**Crystals of four elements and their maximum zone-centre phonon frequency without LO shift, minimum optical phonon frequency, elastic constant C33 and elastic constant C11**

The maximum zone-centre phonon frequency without LO shift, minimum optical phonon frequency, elastic constant C33 and elastic constant C11 of 9 crystals of four elements were calculated with SevenNet-l3i5 in SevenNet, and the results are collected in the following table.

| crystal | structure | max. phonon at Γ, no LO shift (cm⁻¹) | min. optical phonon at Γ (cm⁻¹) | C33 (GPa) | C11 (GPa) |
|---|---|---|---|---|---|
| CsPbIF2 | P4/mmm | 102.15 | -111 | 46 | 50.9 |
| CuAuSnBi | P3m1 | 150.77 | 51 | 101 | 92.5 |
| Mg2SnPBr3 | P4/mmm | 184.52 | 35 | 106 | 101.7 |
| CoIrRu2Si8 | R3m | 430.91 | 59 | 296 | 152.3 |
| Ni3PtSiPb | P3m1 | 408.23 | 15 | 100 | 158.8 |
| Ni3Pt2MoSi6 | P4mm | 445.22 | 57 | 346 | 181.1 |
| HfIn2CdO6 | P-6m2 | 670.27 | -150 | 115 | 193.0 |
| Sr2ScNbO6 | P4/mmm | 755.71 | -177 | 268 | 302.6 |
| Sr2TaFeO6 | P4/mmm | 725.52 | 71 | 233 | 313.0 |

A higher maximum zone-centre phonon frequency without LO shift is, for most entries, accompanied by a higher elastic constant C33. This does not apply to every pair. HfIn2CdO6 has a higher maximum zone-centre phonon frequency without LO shift than CoIrRu2Si8 (670.27 cm⁻¹ and 430.91 cm⁻¹) and nevertheless a lower elastic constant C33 (115 GPa and 296 GPa). Separating the 3 crystals that contain silicon from the others gives mean elastic constants C33 of 247 GPa and 145 GPa, respectively. Among these crystals, Ni3Pt2MoSi6 has the highest elastic constant C33 (346 GPa) and CsPbIF2 the lowest elastic constant C33 (46 GPa). Imaginary phonon frequencies are listed in the table as negative values. Any such value shows that the structure, in this form, is not stable.